For 17 crystals that contain phosphorus I calculated the mean nearest-neighbour distance and density with PBE in VASP. The results are in the table that follows.

| crystal | structure | mean nearest-neighbour distance (Å) | density (g/cm³) |
|---|---|---|---|
| Bi4P | I4/mmm | 3.208 | 10.1 |
| In2AsP | R-3m | 2.800 | 6.2 |
| In5As2P2N | R3m | 2.486 | 5.2 |
| CaNi2P2 | I4/mmm | 2.431 | 5.1 |
| CdNiPCl | I-4m2 | 2.481 | 5.0 |
| GaPO4 | Pmc2_1 | 1.759 | 4.7 |
| Ga3In3AsP5 | Cm | 2.445 | 4.5 |
| Ga5SbP4 | R3m | 2.405 | 4.4 |
| GaP | Pa-3 | 2.341 | 4.4 |
| BaNa2MgPNO8 | P3 | 1.734 | 3.7 |
| Mn2PBr | R3m | 2.432 | 3.6 |
| LiAlSn2P4 | I-4 | 2.440 | 3.5 |
| RbScPBr | R3m | 2.890 | 3.5 |
| KSbP2O8 | R-3 | 1.703 | 3.3 |
| Be3AsP | Pmm2 | 2.225 | 3.2 |
| CsP4F13 | I-4 | 1.756 | 2.5 |
| SiGeP8C4 | P-43m | 1.729 | 0.8 |

Bi4P has the highest density in the table, at 10.1 g/cm³, and SiGeP8C4 the lowest density, at 0.8 g/cm³. Sorting the table by mean nearest-neighbour distance puts most crystals in a similar order by density, so a larger mean nearest-neighbour distance usually means a higher density. One exception is RbScPBr: its mean nearest-neighbour distance is larger than that of CaNi2P2 (2.890 Å against 2.431 Å), yet its density is lower (3.5 g/cm³ against 5.1 g/cm³). The mean nearest-neighbour distance of GaPO4, 1.759 Å, is close to that of SiGeP8C4, 1.729 Å. Their densities are not close: 4.7 g/cm³ for GaPO4 and 0.8 g/cm³ for SiGeP8C4. I cannot judge from these calculations whether each of these crystals can be made. Some exist only as calculated structures on paper.